**Table of transverse speed of sound and elastic constant C13 for crystals of space group P4mm**

We calculate the transverse speed of sound and elastic constant C13 of 13 crystals of space group P4mm with PET-OMat-S in UPET, and the table below gives the results.

```json
[
  {"crystal": "Cs2KLiCl4", "transverse speed of sound (km/s)": 1.221, "C13 (GPa)": 8.1},
  {"crystal": "MnCrInCu", "transverse speed of sound (km/s)": 2.175, "C13 (GPa)": 81.2},
  {"crystal": "MnCo2Ni", "transverse speed of sound (km/s)": 3.197, "C13 (GPa)": 81.6},
  {"crystal": "MnFe2Ni8Pt", "transverse speed of sound (km/s)": 3.076, "C13 (GPa)": 91.9},
  {"crystal": "Mn2FeNi", "transverse speed of sound (km/s)": 3.019, "C13 (GPa)": 94.2},
  {"crystal": "Al3NiRhRu", "transverse speed of sound (km/s)": 3.741, "C13 (GPa)": 114.5},
  {"crystal": "Co2Cu2AsP", "transverse speed of sound (km/s)": 1.790, "C13 (GPa)": 121.7},
  {"crystal": "TiAgRuW", "transverse speed of sound (km/s)": 2.304, "C13 (GPa)": 134.5},
  {"crystal": "TaAlCoCu", "transverse speed of sound (km/s)": 2.688, "C13 (GPa)": 143.6},
  {"crystal": "MnFe2Ni5Pt2", "transverse speed of sound (km/s)": 2.498, "C13 (GPa)": 157.4},
  {"crystal": "TiAlCoIr", "transverse speed of sound (km/s)": 2.770, "C13 (GPa)": 161.0},
  {"crystal": "Al2Ni2PtRu", "transverse speed of sound (km/s)": 2.547, "C13 (GPa)": 178.0},
  {"crystal": "TiTaRe2", "transverse speed of sound (km/s)": 2.596, "C13 (GPa)": 179.2}
]
```

TiTaRe2 has the highest elastic constant C13 in the table, 179.2 GPa, and Cs2KLiCl4 has the lowest elastic constant C13, 8.1 GPa. Sorting by elastic constant C13 leaves the transverse speed of sound without a clear pattern. The elastic constant C13 of MnCrInCu is 81.2 GPa and that of MnCo2Ni is 81.6 GPa, almost the same, yet the transverse speed of sound differs clearly, 2.175 km/s against 3.197 km/s.